Distance to the site's neighbours and change in volume per atom for point defects in crystals that contain rhenium: calculated values

The table below gives the distance to the site's neighbours and change in volume per atom of 10 point defects in crystals that contain rhenium, as calculated with PET-MAD-S 1.6 in UPET.

```json
[
  {"crystal": "ScTaNb2Re2", "crystal structure": "Imm2", "defect": "12.5% Zr", "mean distance to neighbours (Å)": 2.7245, "change in volume (%)": 0.88},
  {"crystal": "Be4GaRe", "crystal structure": "F-43m", "defect": "Cd-doped, cell of 24 atoms", "mean distance to neighbours (Å)": 2.6554, "change in volume (%)": 2.32},
  {"crystal": "RuRe2B2", "crystal structure": "P4/mbm", "defect": "25% W", "mean distance to neighbours (Å)": 2.6434, "change in volume (%)": 1.10},
  {"crystal": "AgReO4", "crystal structure": "I4_1/a", "defect": "12.5% Pb", "mean distance to neighbours (Å)": 2.6081, "change in volume (%)": 1.83},
  {"crystal": "ReTeS", "crystal structure": "F-43m", "defect": "25% As", "mean distance to neighbours (Å)": 2.4737, "change in volume (%)": 1.13},
  {"crystal": "ReB2", "crystal structure": "P6_3/mmc", "defect": "12.5% Mo", "mean distance to neighbours (Å)": 2.2611, "change in volume (%)": 0.61},
  {"crystal": "BaReO3", "crystal structure": "R-3m", "defect": "25% Fe, +1.5% biaxial strain in the (111) plane", "mean distance to neighbours (Å)": 2.0604, "change in volume (%)": -0.74},
  {"crystal": "ReMoO6", "crystal structure": "P4mm", "defect": "Nb-doped, cell of 32 atoms", "mean distance to neighbours (Å)": 1.9796, "change in volume (%)": 2.15},
  {"crystal": "Re3MoO12", "crystal structure": "Pmmm", "defect": "Ta-doped, cell of 32 atoms", "mean distance to neighbours (Å)": 1.9491, "change in volume (%)": 1.73},
  {"crystal": "ReO3", "crystal structure": "ReO3 type", "defect": "25% Ta", "mean distance to neighbours (Å)": 1.9394, "change in volume (%)": 2.95}
]
```

No clear tendency is found when the distance to the site's neighbours is compared with the change in volume per atom in this set. The change in volume per atom ranges from -0.74 % for BaReO3 with 25% Fe to 2.95 % for ReO3 with 25% Ta.